The numbers below are calculated, not measured: maximum shift of a host atom and density of states near the Fermi level for 7 tungsten vacancies in crystals that contain silicon, obtained with PBEsol in VASP 6.6.1.

| crystal | crystal structure | defect | max. shift of a host atom (Å) | DOS within 0.4 eV of the Fermi level (states/eV per atom) |
|---|---|---|---|---|
| WMoSiC | P3m1 | W vacancy, cell of 35 atoms | 0.168 | 0.54 |
| TiNbW2Si4 | Pmm2 | W vacancy (next to 6 Si, 4 Ti and 2 W), cell of 31 atoms | 0.112 | 0.52 |
| WSiC2 | R3m | W vacancy, cell of 27 atoms | 0.129 | 0.38 |
| WSiGe | I4mm | W vacancy, cell of 26 atoms | 0.096 | 0.20 |
| W3MoSi8 | P2/m | W vacancy (site 1 of 2), cell of 23 atoms | 0.081 | 0.15 |
| W4Si5Ge3 | Pm | W vacancy (site 4 of 4), cell of 23 atoms | 0.160 | 0.15 |
| WMoSi4 | Cmmm | W vacancy, cell of 35 atoms | 0.079 | 0.13 |

If you sort by maximum shift of a host atom, the W vacancy in WMoSiC comes out on top with 0.168 Å and the W vacancy in WMoSi4 at the bottom with 0.079 Å. There is a general tendency for the density of states near the Fermi level to be higher when the maximum shift of a host atom is larger, but it is a tendency, not a strict rule. For the W vacancy in W4Si5Ge3 and the W vacancy in TiNbW2Si4, the maximum shift of a host atom is 0.160 Å and 0.112 Å, and the density of states near the Fermi level is 0.15 states/eV per atom and 0.52 states/eV per atom. Here the crystal with the larger maximum shift of a host atom has the lower density of states near the Fermi level, against the tendency.